**Calculated density, minimum direct gap and volume per atom for crystals of space group Cmcm**

Calculations with PBE+D3(BJ) in VASP 6.6.1 gave the density, minimum direct gap and volume per atom of 8 crystals of space group Cmcm shown in the table. The mean atomic mass listed for each crystal follows directly from its formula.

```
crystal     density (g/cm³)  mean atomic mass (u)  minimum direct gap (eV)  volume per atom (Å³)
Nb2O5                   4.5                    38                     2.78                 14.09
V2O5                    3.0                    26                     2.29                 14.37
LiAgS                   4.6                    49                     1.86                 17.58
SiPbO3                  8.4                    57                     1.33                 11.19
CuBiSCl2                5.9                    75                     0.68                 21.26
CuAgS                   6.5                    68                     0.57                 17.45
Sb2O5                   5.5                    46                     0.55                 14.00
LiHf2CuSe5              7.2                    91                     0.38                 21.18
```

Crystals with a larger minimum direct gap tend to have a lower mean atomic mass. One exception: minimum direct gap is 1.33 eV for SiPbO3 and 0.55 eV for Sb2O5, while mean atomic mass is 57 u for SiPbO3 and 46 u for Sb2O5, so the mean atomic mass of SiPbO3 is higher despite its larger minimum direct gap. For the 3 entries that contain copper, the mean minimum direct gap is 0.54 eV. It is 1.76 eV for all other entries. Of all entries, Nb2O5 has the largest minimum direct gap, at 2.78 eV, and LiHf2CuSe5 the smallest, at 0.38 eV.